For 17 crystals that contain bromine the table gives formation energy and density. The numbers were calculated with revPBE+D3(BJ), run in CP2K 2026.2.

```
crystal                     formation energy (eV/atom)  density (g/cm³)
RbPbBr3 (cubic perovskite)                       -1.48              4.2
Rb2InAgBrCl5 (I4mm)                              -1.50              3.7
Na3BrCl2 (P-6m2)                                 -1.93              2.6
Rb2SnPbIBr5 (Pmmm)                               -1.41              4.1
K3BrCl2 (P-6m2)                                  -2.10              2.2
SrHgPBr (Pmm2)                                   -0.90              5.8
TlPbBr3 (cubic perovskite)                       -1.08              5.4
CsPbI2Br (P4/mmm)                                -1.41              4.7
CsPbI2Br (Pmmm)                                  -1.40              4.9
KPbBr3 (cubic perovskite)                        -1.42              3.9
Rb2InAgBr6 (Fm-3m)                               -1.38              4.4
Rb2SnPbBr6 (P4/mmm)                              -1.45              4.0
Rb2GeSnIBr5 (Pmmm)                               -1.35              4.0
RbBr (rock salt)                                 -2.04              3.2
Rb2InAgBr5Cl (I4mm)                              -1.40              4.2
RbBr (CsCl type)                                 -2.04              3.8
Cs2LiInBr6 (P4/mmm)                              -1.63              4.2
```

The highest formation energy belongs to SrHgPBr, at -0.90 eV/atom, and the lowest formation energy to K3BrCl2, at -2.10 eV/atom. Sort by formation energy and the density mostly climbs along, though a few crystals step out of line. Compare Rb2GeSnIBr5 and CsPbI2Br (P4/mmm). The formation energy of Rb2GeSnIBr5 is higher (-1.35 eV/atom against -1.41 eV/atom), but its density is lower (4.0 g/cm³ against 4.7 g/cm³).